Listed below are the formation energy, minimum direct gap and mean nearest-neighbour distance of 12 crystals of three elements, as calculated with vdW-DF2 using SIESTA. The mean atomic mass is not a calculated quantity. It follows directly from the chemical formula.

\begin{tabular}{lrrrrr}
\hline
crystal & structure & formation energy (eV/atom) & minimum direct gap (eV) & mean nearest-neighbour distance (Å) & mean atomic mass (u) \\
\hline
MgCN2 & R-3m & -0.918 & 4.55 & 1.51 & 16 \\
Zn2P2O7 & C2/m & -2.083 & 3.93 & 1.66 & 28 \\
Ti2GeO6 & C2 & -2.713 & 3.41 & 1.82 & 29 \\
Ta2Zn2O7 & C2/m & -2.734 & 3.46 & 1.91 & 55 \\
GaAlN2 & P3m1 & -1.174 & 2.37 & 1.96 & 31 \\
Mg3Zn5O8 & C2 & -2.233 & 1.77 & 2.00 & 33 \\
Mg3Zn5O8 & Pm & -2.232 & 1.64 & 2.00 & 33 \\
ScGaO3 & P6\_3/mmc & -2.887 & 2.27 & 2.03 & 33 \\
SrWS4 & I4\_1/a & -1.439 & 1.15 & 2.39 & 67 \\
TiPbCl6 & R3 & -1.873 & 1.88 & 2.47 & 58 \\
TiPbBr6 & R3 & -1.583 & 1.30 & 2.65 & 92 \\
K5NaSe3 & P-62m & -1.173 & 0.88 & 3.12 & 51 \\
\hline
\end{tabular}

For the crystals in the table, the minimum direct gap gives no clear indication of the formation energy. Of the crystals listed, MgCN2 has the highest formation energy (-0.918 eV/atom) and ScGaO3 the lowest formation energy (-2.887 eV/atom).